We report here the distance to the site's neighbours and substitution energy of 12 titanium-doped crystals, each calculated with MACE-MPA-0 in MACE.

```
crystal    crystal structure                                                                defect  mean distance to neighbours (Å)  substitution energy (eV)
CaPd5                 P6/mmm  Ti-doped, +1.6% biaxial strain in the (0001) plane, cell of 36 atoms                            3.339                      1.56
Pd                       fcc                                            Ti-doped, cell of 27 atoms                            2.759                     -3.06
BiSb3Se6                   –                                     Ti-doped, sheet, cell of 20 atoms                            2.671                     -1.91
MnAl6                   Cmcm                                            Ti-doped, cell of 28 atoms                            2.648                      0.91
MgSc2S4               spinel                                            Ti-doped, cell of 28 atoms                            2.505                      1.63
AlTlAsP                  R3m                                            Ti-doped, cell of 32 atoms                            2.422                     -1.50
ScInN2                  R-3m  Ti-doped, +1.6% biaxial strain in the (0001) plane, cell of 28 atoms                            2.221                     -3.45
TaNbCN                   R3m                                            Ti-doped, cell of 28 atoms                            2.211                     -1.31
Nb2C               CdI2 type                                            Ti-doped, cell of 27 atoms                            2.163                     -0.31
Sc2AlInN4               P2/m   Ti-doped, −0.5% biaxial strain in the (001) plane, cell of 32 atoms                            2.103                      0.40
LaYAl2O6                 R32                                            Ti-doped, cell of 40 atoms                            2.014                      3.58
SrBi2O6                P-31m                                            Ti-doped, cell of 27 atoms                            1.991                     -5.41
```

Among the crystals listed, the highest substitution energy is found for Ti-doped LaYAl2O6, at 3.58 eV, while Ti-doped SrBi2O6 has the lowest, at -5.41 eV. For these crystals, knowing the substitution energy gives little indication of the distance to the site's neighbours.